**Calculated change in volume per atom and distance to the site's neighbours of point defects in crystals that contain gallium**

For each of 13 point defects in crystals that contain gallium, the change in volume per atom and distance to the site's neighbours given in the table were obtained from LDA calculations carried out with SIESTA 5.4.2.

| crystal | crystal structure | defect | change in volume (%) | mean distance to neighbours (Å) |
|---|---|---|---|---|
| ZnGaInTe4 | I-4 | Li-doped, cell of 35 atoms | -0.493 | 2.70 |
| GaInSbP | Pmm2 | 12.5% Te | 0.865 | 2.78 |
| GaIn2N3 | P3m1 | 8.33% Pb | 1.335 | 2.22 |
| GaS | P6_3/mmc | 25% C | -8.321 | 2.14 |
| GaAlSb2 | R3m | 25% Zn | -0.617 | 2.60 |
| Al2GaInSb2As2 | Pm | 25% S, +1.2% biaxial strain in the (001) plane | -1.221 | 2.60 |
| GaMo2C | P6_3/mmc | 12.5% Sn, +1.2% biaxial strain in the (0001) plane | 1.165 | 2.94 |
| AlGa2In3As6 | P-4m2 | Si-doped, cell of 24 atoms | -0.312 | 2.48 |
| Ga2In4Sb3P3 | Pmm2 | 25% Cd | -1.709 | 2.76 |
| AlGa2In2N5 | Imm2 | 20% C | 2.640 | 2.07 |
| GaIn3SbP3 | Pmm2 | 16.7% Sn | 0.769 | 2.72 |
| GaGe2SbTe5 | P3m1 | 20% Br | 1.248 | 3.03 |
| GaIn3N4 | P-43m | 6.25% C | 0.501 | 2.10 |

No clear relation between change in volume per atom and distance to the site's neighbours is apparent in this table. Of the crystals in the table, 3 contain nitrogen. Their change in volume per atom averages 1.492 %, against -0.863 % for the others. AlGa2In2N5 with 20% C shows the largest change in volume per atom in the set, 2.640 %, while the smallest change in volume per atom, -8.321 %, is found for GaS with 25% C.